# Change in volume per atom, substitution energy and distance to the site's neighbours of silver-doped crystals, a worked exercise

The change in volume per atom, substitution energy and distance to the site's neighbours of 12 silver-doped crystals appear in the table that follows. They come from calculations with MACE-MPA-0, carried out in MACE 0.3.16.

| crystal | crystal structure | defect | change in volume (%) | substitution energy (eV) | mean distance to neighbours (Å) |
|---|---|---|---|---|---|
| AlCuO2 | P6_3/mmc | Ag-doped, cell of 32 atoms | 1.543 | 0.72 | 2.05 |
| MgZn2O3 | P-3m1 | Ag-doped, +3% biaxial strain in the (0001) plane, cell of 24 atoms | 1.613 | 5.87 | 2.31 |
| Al5Ni2 | P6_3/mmc | Ag-doped, cell of 28 atoms | 3.824 | 2.74 | 2.60 |
| Al2Cu | antifluorite | Ag-doped, cell of 24 atoms | 2.244 | 0.61 | 2.63 |
| NiRuSi4 | P4/mmm | Ag-doped, cell of 24 atoms | 1.972 | 2.60 | 2.63 |
| Al8CdCu3 | Cmmm | Ag-doped, cell of 24 atoms | 2.427 | 0.51 | 2.65 |
| PdSe2 | Pa-3 | Ag-doped, cell of 24 atoms | 1.947 | 0.55 | 2.76 |
| PtIrMo6 | Pm-3 | Ag-doped, cell of 32 atoms | 0.360 | 2.16 | 2.82 |
| Ti2PdPt9 | P4/mmm | Ag-doped, cell of 24 atoms | 0.457 | 1.24 | 2.83 |
| InPt3 | Cu3Au type | Ag-doped, cell of 32 atoms | -0.600 | 1.77 | 2.86 |
| In2AuSn2 | C222 | Ag-doped, cell of 30 atoms | 0.128 | 0.55 | 2.93 |
| Mg7Ti | P-6m2 | Ag-doped, cell of 24 atoms | -1.597 | -0.33 | 3.09 |

As a general tendency, where the distance to the site's neighbours is larger, the change in volume per atom is smaller. Compare Ag-doped Al8CdCu3 with Ag-doped AlCuO2. The distance to the site's neighbours of Ag-doped Al8CdCu3 is larger (2.65 Å against 2.05 Å), while its change in volume per atom is larger (2.427 % against 1.543 %).

The defects considered carry no charge, and the energies assume that atoms are exchanged with the pure elements.